# Computed mean nearest-neighbour distance, shear modulus, minimum optical phonon frequency and bulk modulus across crystals of space group Cm that contain iridium

Below are 12 crystals of space group Cm that contain iridium. For each, the table gives mean nearest-neighbour distance, shear modulus, minimum optical phonon frequency and bulk modulus, calculated with PET-OMat-S in UPET.

```
crystal,mean nearest-neighbour distance (Å),shear modulus (GPa),min. optical phonon at Γ (cm⁻¹),bulk modulus (GPa)
Co2RhIr,2.550,123,112.95,145
TiTa2Co8Ir,2.545,119,89.26,210
Al4Ni4CuIr,2.473,55,90.20,170
NiIr2RuSi8,2.407,39,72.93,168
Co3Rh2Ir,2.550,101,99.12,161
ZrTa2Co8Ir,2.564,113,88.87,212
Ni7IrSi8,2.305,70,56.49,170
Pt3Ir5Si8,2.417,83,29.62,197
CoIr2Ru,2.630,127,100.94,257
IrTeS,2.477,42,65.53,94
Al5Ni2Cu2Ir,2.448,68,95.39,140
Ta2AlCo8Ir,2.531,98,87.96,185
```

Look at minimum optical phonon frequency and mean nearest-neighbour distance side by side. A higher minimum optical phonon frequency usually comes with a larger mean nearest-neighbour distance. Not every crystal fits. Al5Ni2Cu2Ir has a higher minimum optical phonon frequency than ZrTa2Co8Ir (95.39 cm⁻¹ against 88.87 cm⁻¹), but a smaller mean nearest-neighbour distance (2.448 Å against 2.564 Å). This is not the only exception. Al4Ni4CuIr has a higher minimum optical phonon frequency than Ta2AlCo8Ir, at 90.20 cm⁻¹ against 87.96 cm⁻¹. But the mean nearest-neighbour distance of Al4Ni4CuIr is smaller than that of Ta2AlCo8Ir: 2.473 Å compared with 2.531 Å. At the top of the range is Co2RhIr, with the highest minimum optical phonon frequency: 112.95 cm⁻¹. At the bottom is Pt3Ir5Si8, with 29.62 cm⁻¹.